Calculated density and lattice parameter a of crystals with the antifluorite structure that contain germanium

For 8 crystals with the antifluorite structure that contain germanium, the density and lattice parameter a were calculated with PBE, using VASP 6.6.1. The values are collected below. The column for mean atomic mass is taken from the formula alone.

| crystal | density (g/cm³) | mean atomic mass (u) | a (Å) |
|---|---|---|---|
| Mg2Ge | 3.05 | 40.41 | 6.41 |
| Ge2P | 4.79 | 58.74 | 6.25 |
| Ge2As | 5.36 | 73.39 | 6.49 |
| Ge2Sn | 5.59 | 87.99 | 6.79 |
| Mo2Ge | 8.33 | 88.18 | 5.95 |
| Ge2Sb | 5.55 | 89.01 | 6.84 |
| Pd2Ge | 9.31 | 95.16 | 5.88 |
| Au2Ge | 12.89 | 155.52 | 6.22 |

The density is highest for Au2Ge (12.89 g/cm³) and lowest for Mg2Ge (3.05 g/cm³). As a tendency, the crystals with the higher densities are also those with the higher mean atomic masses, with some exceptions. Compare Ge2Sn and Ge2Sb: the density is 5.59 g/cm³ for Ge2Sn and 5.55 g/cm³ for Ge2Sb, while the mean atomic mass is 87.99 u and 89.01 u. So here the higher density goes with the lower mean atomic mass. Density in g/cm³ = 1.6605 × (mean atomic mass in u) / (volume per atom in Å³).